The table below lists the density and Fermi velocity of 7 crystals that contain zinc. All values were calculated with r2SCAN+D3(BJ) in GPAW.

| crystal | structure | density (g/cm³) | mean Fermi velocity (×10⁵ m/s) |
|---|---|---|---|
| Zn2AgAu | Heusler | 11.8 | 15.0 |
| ZnGeN2 | P-6m2 | 5.5 | 3.6 |
| ZnCd | WC type | 8.4 | 12.7 |
| ZnAg | CsCl type | 9.5 | 14.7 |
| ZnSnN2 | P-6m2 | 6.1 | 3.0 |
| ZnSiN2 | P-6m2 | 4.4 | 5.2 |
| Zn2Si | antifluorite | 5.4 | 10.1 |

It can be seen that Fermi velocity and density mostly rise together: the crystals with a higher Fermi velocity usually have a higher density. The trend does not hold everywhere. Compared with ZnSnN2, ZnSiN2 has a higher Fermi velocity (5.2 ×10⁵ m/s against 3.0 ×10⁵ m/s), but its density is lower (4.4 g/cm³ against 6.1 g/cm³).

A mean density of 5.3 g/cm³ is found for the 3 crystals that contain nitrogen, and one of 8.8 g/cm³ for all the others. The highest density in the table is found for Zn2AgAu (11.8 g/cm³), and the lowest density for ZnSiN2 (4.4 g/cm³).